For 12 crystals of space group R32, the table gives the shear modulus and elastic constant C12 as MACE-MPA-0 calculations in MACE yield them. The calculations play no part in the mean atomic mass, which the formula already gives.

\begin{tabular}{lrrr}
\hline
crystal & shear modulus (GPa) & C12 (GPa) & mean atomic mass (u) \\
\hline
Nb3CN2 & 123 & 243 & 53.1 \\
ZnSiO3 & 78 & 192 & 28.3 \\
LiCuOs2O6 & 66 & 184 & 54.7 \\
VAlO3 & 82 & 182 & 25.2 \\
ScGa3B4O12 & 65 & 180 & 24.5 \\
MgSiO3 & 117 & 152 & 20.1 \\
Ni5Sn & 62 & 150 & 68.7 \\
Nb3Cr3Si2 & 99 & 148 & 61.4 \\
Pd5Sn & 37 & 139 & 108.5 \\
AlFeO3 & 87 & 116 & 26.2 \\
Ta3Nb3Pb2 & 57 & 112 & 154.5 \\
HfHgO3 & 27 & 87 & 85.4 \\
\hline
\end{tabular}

The mean atomic mass and the shear modulus mostly move in opposite directions in this table. One exception involves Nb3Cr3Si2 and ScGa3B4O12. Although Nb3Cr3Si2 has the higher mean atomic mass, with 61.4 u against 24.5 u, its shear modulus of 99 GPa is higher than that of ScGa3B4O12, 65 GPa. A mean shear modulus of 98 GPa characterizes the 3 crystals that contain silicon, while the remaining crystals average 67 GPa.